The mean nearest-neighbour distance and minimum direct gap of films that contain aluminium

Using SIESTA at the LDA level, the mean nearest-neighbour distance and minimum direct gap were worked out for 9 films that contain aluminium, as the table shows.

```json
[
  {"crystal": "AlP(11-20)", "crystal structure": "wurtzite", "film": "3.9 Å", "mean nearest-neighbour distance (Å)": 2.293, "minimum direct gap (eV)": 2.34},
  {"crystal": "Al2Ga4Sb3As3(11-20)", "crystal structure": "–", "film": "8 Å, Sb at the surface", "mean nearest-neighbour distance (Å)": 2.467, "minimum direct gap (eV)": 1.05},
  {"crystal": "Al2Ga2In2As3P3(100)", "crystal structure": "–", "film": "8 Å, P at the surface", "mean nearest-neighbour distance (Å)": 2.413, "minimum direct gap (eV)": 1.19},
  {"crystal": "Al2Ga2In2Sb3As3(100)", "crystal structure": "–", "film": "8 Å, Sb at the surface", "mean nearest-neighbour distance (Å)": 2.511, "minimum direct gap (eV)": 0.52},
  {"crystal": "Al4PN3(11-20)", "crystal structure": "P3m1", "film": "8.2 Å", "mean nearest-neighbour distance (Å)": 1.900, "minimum direct gap (eV)": 0.98},
  {"crystal": "AlGaAsN(11-20)", "crystal structure": "P3m1", "film": "7.0 Å", "mean nearest-neighbour distance (Å)": 2.008, "minimum direct gap (eV)": 0.99},
  {"crystal": "AlGa2As3(11-20)", "crystal structure": "–", "film": "8 Å, As at the surface", "mean nearest-neighbour distance (Å)": 2.434, "minimum direct gap (eV)": 1.43},
  {"crystal": "Al2S3(10-10)", "crystal structure": "R-3c", "film": "5.2 Å", "mean nearest-neighbour distance (Å)": 2.198, "minimum direct gap (eV)": 2.76},
  {"crystal": "AlGaInAs3(100)", "crystal structure": "–", "film": "8 Å, As at the surface", "mean nearest-neighbour distance (Å)": 2.472, "minimum direct gap (eV)": 1.21}
]
```

In this table, the minimum direct gap and the mean nearest-neighbour distance showed no clear relation to each other.